Calculated Young's modulus, volume per atom and Poisson's ratio of crystals that contain titanium

This table gives calculated values of Young's modulus, volume per atom and Poisson's ratio for 12 crystals that contain titanium. The calculations were done with MACE-MPA-0 in MACE.

```
crystal,Young's modulus (GPa),volume per atom (Å³),Poisson's ratio
TiPtSn2Se8 (C2/m),35.3,25.9,0.29
Pr2TiAlO6 (R-3),81.9,11.6,0.42
TiSiO4 (I4_1md),354.3,9.3,0.26
TiCrCN (Pmmm),293.3,8.9,0.26
TiSn3O8 (C222),133.6,13.5,0.34
Ti2SnPbO6 (P4/mmm),223.3,12.4,0.29
Ti6GaPb (Pm-3),107.6,17.4,0.33
Mg7Ti (Fm-3m),47.0,21.9,0.31
TiTa2Ru3 (P4/mmm),179.4,15.5,0.36
Hf2TiC2N (P3m1),450.3,11.6,0.22
TiAs (rock salt),177.3,16.9,0.24
TiNbCN (I-4m2),444.0,10.4,0.25
```

There is a tendency here: the larger the volume per atom, the lower the Young's modulus. It does not hold for every pair. Compared with Pr2TiAlO6, TiTa2Ru3 has the larger volume per atom (15.5 Å³ against 11.6 Å³), yet its Young's modulus of 179.4 GPa is higher than the 81.9 GPa of Pr2TiAlO6.